### Computed values for crystals of two elements: electronic permittivity and band gap

I calculated the electronic permittivity and band gap of 13 crystals of two elements with PBE+D3(BJ), using Quantum ESPRESSO 7.5, and put the results in the table below. The crystal structures come from a prior PBEsol relaxation.

| crystal | structure | electronic relative permittivity | band gap (eV) |
|---|---|---|---|
| SiO2 | P3_221 | 2.5 | 5.842 |
| KCl | rock salt | 2.3 | 5.266 |
| CsCl | rock salt | 2.5 | 5.037 |
| AlN | NiAs type | 5.3 | 4.817 |
| AlN | rock salt | 5.1 | 4.546 |
| BN | zinc blende | 4.6 | 4.481 |
| AlN | P6_3/mmc | 4.6 | 3.434 |
| Si3N4 | Fd-3m | 5.2 | 3.414 |
| ZnS | zinc blende | 5.9 | 2.215 |
| GaP | zinc blende | 10.3 | 1.586 |
| SiC | zinc blende | 6.9 | 1.370 |
| BP | zinc blende | 9.1 | 1.234 |
| BSb | zinc blende | 11.2 | 0.745 |

Crystals with a higher electronic permittivity mostly have a smaller band gap, though not in every case. It doesn't hold for every pair. For AlN (NiAs type) I get an electronic permittivity of 5.3 and a band gap of 4.817 eV, for AlN (P6_3/mmc) an electronic permittivity of 4.6 and a band gap of 3.434 eV, so AlN (NiAs type) has the higher electronic permittivity but its band gap is larger. BSb has the highest electronic permittivity in the table at 11.2, and KCl has the lowest electronic permittivity at 2.3.